### Calculated density, band gap and volume per atom for crystals that contain sulfur

We calculate the density, band gap and volume per atom of 7 crystals that contain sulfur with HSE12s, running VASP, and collect the results in this table. The mean atomic mass column needs only the formula of each crystal, not a calculation.

| crystal | structure | density (g/cm³) | mean atomic mass (u) | band gap (eV) | volume per atom (Å³) |
|---|---|---|---|---|---|
| CuBiS2 | I-42d | 5.64 | 84.2 | 1.2 | 24.79 |
| CuInS2 | I-42d | 4.66 | 60.6 | 1.6 | 21.61 |
| Zn2GaCuS4 | I-42m | 4.17 | 49.0 | 2.9 | 19.51 |
| ZnBeGaCuS4 | I-4 | 3.90 | 42.0 | 3.5 | 17.86 |
| Be2GaCuS4 | I-42m | 3.53 | 34.9 | 3.5 | 16.43 |
| ScCuS2 | I-42d | 3.34 | 43.2 | 2.5 | 21.44 |
| CuAg2C3S3N3 | Cm | 2.90 | 37.8 | 3.4 | 21.67 |

The data show a tendency for the mean atomic mass to follow the density, so crystals with a higher density mostly show a higher mean atomic mass. ZnBeGaCuS4 breaks the pattern relative to ScCuS2. Its density is higher (3.90 g/cm³ against 3.34 g/cm³), while its mean atomic mass is lower (42.0 u against 43.2 u). The atoms of ScCuS2 occupy 21.44 Å³ each, compared with 17.86 Å³ for ZnBeGaCuS4. This larger volume per atom outweighs the heavier atoms and makes ScCuS2 the less dense of the two. At 5.64 g/cm³, the density of CuBiS2 is the highest in the table. CuAg2C3S3N3 sits at the other end with 2.90 g/cm³.